## Density and volume per atom, calculated for crystals that contain tin

For 12 crystals that contain tin, density and volume per atom were calculated with PET-OMAD-S+D3(BJ) in UPET 0.3.1, and the table gives the results. The mean atomic mass column follows directly from each formula.

| crystal | structure | density (g/cm³) | volume per atom (Å³) | mean atomic mass (u) |
|---|---|---|---|---|
| SnH20Se2C8Cl4 | P2_1/c | 2.3 | 11.1 | 15.28 |
| Mg4Si3SnN8 | P3m1 | 3.8 | 11.3 | 25.77 |
| Si5SnN8 | Pm | 4.0 | 11.1 | 26.51 |
| SiSnC2 | P3m1 | 5.5 | 12.8 | 42.70 |
| Ge5SnC6 | P31m | 6.2 | 12.3 | 46.16 |
| GeSn3O8 | Immm | 6.8 | 11.3 | 46.40 |
| SnCl4 | P2/c | 3.4 | 25.1 | 52.10 |
| Ba2TiSnO6 | P4/mmm | 6.8 | 13.0 | 53.72 |
| HfSnO4 | F-43m | 3.4 | 29.1 | 60.20 |
| Cu2ZnSnSe4 | I-4 | 6.0 | 21.9 | 78.38 |
| CdCu2SnSe4 | I-42m | 6.0 | 23.2 | 84.26 |
| SnBiSbSe4 | I-4m2 | 6.8 | 26.5 | 109.33 |

Split by whether they contain silicon, the crystals give mean volumes per atom of 11.7 Å³ for the 3 that do and 19.3 Å³ for the others. As a rule, though not in every case, the crystals with a higher mean atomic mass also have a larger volume per atom. The tendency fails for GeSn3O8 and SiSnC2: mean atomic mass 46.40 u against 42.70 u, volume per atom 11.3 Å³ against 12.8 Å³. The crystal with the higher mean atomic mass, GeSn3O8, has the smaller volume per atom.